Calculated data: maximum atomic spin moments of 6 crystals that contain manganese. Method: RPBE. Program: the unnamed code. Geometries were not relaxed here. They were taken from a relaxation with PBEsol. Mean atomic mass does not depend on the calculations. The formula fixes it.

| crystal | mean atomic mass (u) | max. spin moment of an atom (μB) |
|---|---|---|
| MnFeF4 (Cmmm) | 31 | 4.11 |
| MnCrF4 (Cmmm) | 30 | 4.09 |
| MnNiF4 (Cmmm) | 32 | 4.04 |
| MnCuF4 (Cmmm) | 32 | 3.71 |
| MnNi2Pt (Cmmm) | 92 | 3.47 |
| LaMnZn2 (P4/mmm) | 81 | 3.40 |

There is a tendency here. Crystals with a higher mean atomic mass usually have a smaller maximum atomic spin moment. Compare MnFeF4 with MnCrF4. MnFeF4 has the higher mean atomic mass (31 u against 30 u), but its maximum atomic spin moment is larger (4.11 μB against 4.09 μB). Maximum atomic spin moment ranges from 3.40 μB for LaMnZn2 to 4.11 μB for MnFeF4.